### Computed work function and density of states near the Fermi level of films with (11-20) faces

I ran r2SCAN calculations in GPAW for 19 films with (11-20) faces, and the table gives the resulting work function and density of states near the Fermi level. Structural relaxation was carried out separately, with PBE, prior to these calculations.

| crystal | crystal structure | film | work function (eV) | DOS within 0.2 eV of the Fermi level (states/eV per atom) |
|---|---|---|---|---|
| Si5C(11-20) | P3m1 | 5.4 Å | 4.99 | 0.248 |
| MoB2(11-20) | R-3m | 4.5 Å | 4.92 | 0.300 |
| Mo5Ge2C3(11-20) | – | 7 Å, Ge at the surface | 4.74 | 0.608 |
| Si4GePb(11-20) | P3m1 | 4.1 Å | 4.69 | 0.514 |
| TiTaSi2(11-20) | R-3m | 5.4 Å | 4.51 | 0.813 |
| YGa2(11-20) | P6/mmm | 12.7 Å | 4.39 | 0.544 |
| MoC(11-20) | – | 7 Å, C at the surface | 4.25 | 0.428 |
| CaAlSi(11-20) | P-6m2 | 8.4 Å | 4.21 | 0.475 |
| CaAl2Si2(11-20) | P-3m1 | 6.2 Å | 4.20 | 0.184 |
| LiCuPb(11-20) | P6_3/mmc | 7.0 Å | 4.13 | 0.385 |
| NbN(11-20) | WC type | 5.9 Å | 4.11 | 0.586 |
| SrZnAlSi2(11-20) | P3m1 | 8.3 Å | 4.06 | 0.530 |
| ZnCd(11-20) | WC type | 10.2 Å | 4.00 | 0.305 |
| Li3GaIn(11-20) | – | 9 Å, In at the surface | 3.87 | 0.277 |
| TaAl(11-20) | R-3m | 8.8 Å | 3.78 | 0.637 |
| SrAlGe(11-20) | P-6m2 | 6.5 Å | 3.62 | 0.349 |
| HfGa(11-20) | WC type | 6.2 Å | 3.23 | 0.589 |
| BaCaSi4(11-20) | – | 8 Å, Ba at the surface | 2.86 | 0.311 |
| Ca2P(11-20) | R-3m | 6.2 Å | 2.73 | 0.492 |

Of the crystals listed, TiTaSi2(11-20) has the highest density of states near the Fermi level, at 0.813 states/eV per atom, while CaAl2Si2(11-20) has the lowest, at 0.184 states/eV per atom. The work function does not follow the density of states near the Fermi level in any recognisable pattern here. ZnCd(11-20) and BaCaSi4(11-20) have nearly the same density of states near the Fermi level (0.305 states/eV per atom and 0.311 states/eV per atom), but clearly different work functions (4.00 eV and 2.86 eV).